Crystals of space group Pm that contain phosphorus: estimated Vickers hardness and Poisson's ratio

The following table reports calculated estimated Vickers hardness and Poisson's ratio for 12 crystals of space group Pm that contain phosphorus. The calculations were made with PET-OMAD-S, and UPET was used throughout.

```
crystal	estimated Vickers hardness (GPa)	Poisson's ratio
Ga7BP8	8.0	0.246
AlGaAsP	6.0	0.269
Ga5InAs4P2	5.4	0.269
GaInAsP	4.9	0.281
Al7InSb3As2P3	4.8	0.284
Al2In2SbAsP2	4.3	0.297
Al3GaSb3P	4.3	0.282
Al5In3Sb3As2P3	4.2	0.294
In2AsP	4.2	0.295
In4As2PN	4.2	0.316
In8As7P	4.0	0.293
Ga3In5Sb5P3	3.4	0.305
```

Of the crystals in the table, In4As2PN has the highest Poisson's ratio, at 0.316, and Ga7BP8 the lowest, at 0.246. Crystals with a higher Poisson's ratio tend, on the whole, to have a lower estimated Vickers hardness. The tendency does not hold for Al2In2SbAsP2 and In8As7P. With a Poisson's ratio of 0.297, Al2In2SbAsP2 lies above In8As7P at 0.293, yet the estimated Vickers hardness of Al2In2SbAsP2 is higher, with 4.3 GPa against 4.0 GPa. Taking separately the 9 crystals that contain indium, one obtains a mean Poisson's ratio of 0.293. The remaining crystals give 0.266.